### Table of minimum direct gap and ionisation energy for films with (11-20) faces that contain phosphorus

Here is what I got for 15 films with (11-20) faces that contain phosphorus. The table lists their minimum direct gap and ionisation energy, all calculated with HSE06@PBE in GPAW 26.7.0. The structures were relaxed beforehand with r2SCAN, not with the method used for these values.

```
crystal         crystal structure    film  minimum direct gap (eV)  ionisation energy (eV)
BaCd2P2(11-20)              P-3m1   6.7 Å                     1.12                   4.203
B2PN(11-20)                   R3m   8.6 Å                     1.99                   5.287
AlInSbP(11-20)                R3m   8.6 Å                     1.72                   5.391
In2AsP(11-20)                 R3m   6.3 Å                     1.46                   5.406
Mg2PCl(11-20)               P-6m2  11.2 Å                     2.47                   5.433
Al2SbP(11-20)                P3m1   6.1 Å                     1.54                   5.474
Ga2AsP(11-20)                 R3m   5.9 Å                     1.21                   5.594
AlBPN(11-20)                 P3m1   7.9 Å                     2.50                   5.638
GaInP2(11-20)                 R3m   6.0 Å                     1.38                   5.715
GaBP2(11-20)                  R3m   7.1 Å                     1.84                   5.783
AlInAsP(11-20)               P3m1   6.2 Å                     2.12                   5.890
InP(11-20)               wurtzite   4.2 Å                     2.70                   6.017
GaP(11-20)               wurtzite   5.7 Å                     2.22                   6.122
GaAlP2(11-20)                P3m1   7.7 Å                     2.68                   6.140
Al2AsP(11-20)                 R3m   3.9 Å                     3.01                   6.333
```

The ionisation energy ranges from 4.203 eV for BaCd2P2(11-20) up to 6.333 eV for Al2AsP(11-20). The minimum direct gap and the ionisation energy follow each other fairly well: a larger minimum direct gap mostly means a higher ionisation energy, with some exceptions. One case that doesn't fit is B2PN(11-20) compared with Ga2AsP(11-20). The minimum direct gap of B2PN(11-20) is 1.99 eV and that of Ga2AsP(11-20) is 1.21 eV, but the ionisation energy of B2PN(11-20) (5.287 eV) is lower than the 5.594 eV of Ga2AsP(11-20).